Computed maximum gap near the Fermi level, maximum atomic spin moment and defect formation energy for point defects in crystals that contain yttrium

For 6 point defects in crystals that contain yttrium, I calculated the maximum gap near the Fermi level, maximum atomic spin moment and defect formation energy with PBEsol as implemented in GPAW 26.7.0. The results are collected in the following table.

\begin{tabular}{lrrrrr}
\hline
crystal & crystal structure & defect & max. gap near the Fermi level (eV) & max. spin moment of an atom (μB) & defect formation energy (eV) \\
\hline
YAl3O6 & R3 & Al vacancy (site 2 of 3), cell of 39 atoms & 4.8 & 0.229 & 11.459 \\
LuYF6 & Fm-3m & F vacancy, cell of 31 atoms & 4.6 & 0.078 & 6.662 \\
YScTa2O8 & P2 & Sc interstitial, cell of 25 atoms & 3.2 & 0.166 & 2.403 \\
Y2TaNbO8 & P2 & Y vacancy (site 1 of 2), cell of 23 atoms & 2.8 & 0.332 & 14.938 \\
YNbGe2O8 & I-4 & Ge vacancy (site 1 of 2), cell of 23 atoms & 2.4 & 0.425 & 10.010 \\
Y3Al2InN6 & P31m & Al vacancy, cell of 35 atoms & 0.8 & 0.219 & 8.264 \\
\hline
\end{tabular}

- Looking at the maximum atomic spin moments and defect formation energies together, a larger maximum atomic spin moment is mostly accompanied by a higher defect formation energy.
- The tendency does not hold for the Sc interstitial in YScTa2O8 and the F vacancy in LuYF6. The maximum atomic spin moment of the Sc interstitial in YScTa2O8 is larger (0.166 μB, against 0.078 μB for the F vacancy in LuYF6). Its defect formation energy is lower (2.403 eV, against 6.662 eV).
- The Y vacancy in Y2TaNbO8 has the highest defect formation energy in the table, at 14.938 eV, while the lowest defect formation energy, 2.403 eV, belongs to the Sc interstitial in YScTa2O8.

Defect energies refer to neutral defects, with atoms exchanged with the pure elements.